Below are the calculated band gap, net spin moment per atom and lattice parameter b of 7 crystals of space group P-1 that contain oxygen. All values come from PBE calculations in the unnamed plane-wave code.

| crystal | band gap (eV) | net moment per atom (μB) | b (Å) |
|---|---|---|---|
| Y4TiNi3O12 | 0.0 | 0.20 | 5.62 |
| HfTiTaNbO8 | 0.0 | 0.15 | 5.73 |
| NaVH3O | 0.0 | 0.17 | 5.10 |
| La2FeSiO6 | 0.2 | 0.40 | 5.41 |
| La2NiSiO6 | 1.2 | 0.20 | 5.41 |
| La2MnSiO6 | 1.5 | 0.50 | 5.48 |
| Gd4LuSc3O12 | 3.0 | 1.40 | 5.81 |

In general, the band gap is larger where the net spin moment per atom is larger. La2FeSiO6 and La2NiSiO6 run against this tendency. The net spin moment per atom is 0.40 μB for La2FeSiO6 and 0.20 μB for La2NiSiO6, but the band gap of La2FeSiO6, 0.2 eV, is smaller than that of La2NiSiO6, 1.2 eV. Among these crystals, the net spin moment per atom is largest for Gd4LuSc3O12, at 1.40 μB, and smallest for HfTiTaNbO8, at 0.15 μB.